## Ionisation energy, surface energy and minimum direct gap of films that contain zinc

We now look at 8 films that contain zinc. Their ionisation energy, surface energy and minimum direct gap, as given below, come from PBEsol calculations carried out in VASP 6.6.1.

| crystal | crystal structure | film | ionisation energy (eV) | surface energy (J/m²) | minimum direct gap (eV) |
|---|---|---|---|---|---|
| Zn2Cd2SeS3(11-20) | R3m | 6.0 Å | 5.827 | 0.440 | 1.881 |
| LaZnPO(101) | P4/nmm | 3.6 Å | 3.971 | 0.766 | 1.795 |
| Mg2Zn3Se2S3(11-20) | R3m | 7.9 Å | 6.123 | 0.444 | 2.574 |
| MgZnSe2(11-20) | P3m1 | 4.1 Å | 6.251 | 0.362 | 2.913 |
| MgZn2SeS2(11-20) | P3m1 | 3.9 Å | 6.115 | 0.400 | 2.786 |
| ZnInAgTe3(010) | Cm | 6.7 Å | 5.056 | 0.310 | 0.937 |
| Mg3Zn2O5(010) | Immm | 6.4 Å | 5.172 | 0.909 | 2.400 |
| Mg2ZnO3(001) | Immm | 9.0 Å | 4.356 | 2.189 | 1.338 |

Crystals with a higher ionisation energy mostly have a larger minimum direct gap as well, although this is a tendency rather than a strict rule. An exception appears with ZnInAgTe3(010) and LaZnPO(101). The minimum direct gap of ZnInAgTe3(010) is smaller (0.937 eV, against 1.795 eV for LaZnPO(101)), even though ZnInAgTe3(010) has the higher ionisation energy (5.056 eV, against 3.971 eV). For the 4 crystals that contain selenium, the mean ionisation energy comes to 6.079 eV. The remaining crystals average 4.639 eV. For the ionisation energy, the two extremes are MgZnSe2(11-20), at 6.251 eV, and LaZnPO(101), at 3.971 eV.